Crystals of two elements: volume per atom, density and minimum optical phonon frequency

Below are MACE-MPA-0 results for 8 crystals of two elements. The calculations were run in MACE and give the volume per atom, density and minimum optical phonon frequency of each crystal.

| crystal | structure | volume per atom (Å³) | density (g/cm³) | min. optical phonon at Γ (cm⁻¹) |
|---|---|---|---|---|
| LiBi | P4/mmm | 24.1 | 7.44 | 157.91 |
| RuSb2 | Pnnm | 21.7 | 8.80 | 89.27 |
| TaNb2 | I4/mmm | 18.3 | 11.09 | 138.78 |
| NbW2 | Fmmm | 16.7 | 15.25 | 116.60 |
| Ru2Ge3 | I4/mmm | 14.6 | 9.55 | 64.66 |
| SnO2 | I4_1/amd | 14.1 | 5.91 | 124.63 |
| Fe3Pt2 | Immm | 13.7 | 13.52 | 75.24 |
| CuIr | P-3m1 | 13.5 | 15.77 | 43.30 |

There is a tendency for volume per atom and minimum optical phonon frequency to move in the same direction. Crystals with a larger volume per atom mostly show a higher minimum optical phonon frequency. Compare RuSb2 with SnO2. The volume per atom is 21.7 Å³ for RuSb2 and 14.1 Å³ for SnO2. The minimum optical phonon frequency, however, is 89.27 cm⁻¹ for RuSb2 and 124.63 cm⁻¹ for SnO2, so that of RuSb2 is lower. The minimum optical phonon frequency of LiBi is the highest in this set, at 157.91 cm⁻¹. At the other end, CuIr has a minimum optical phonon frequency of 43.30 cm⁻¹.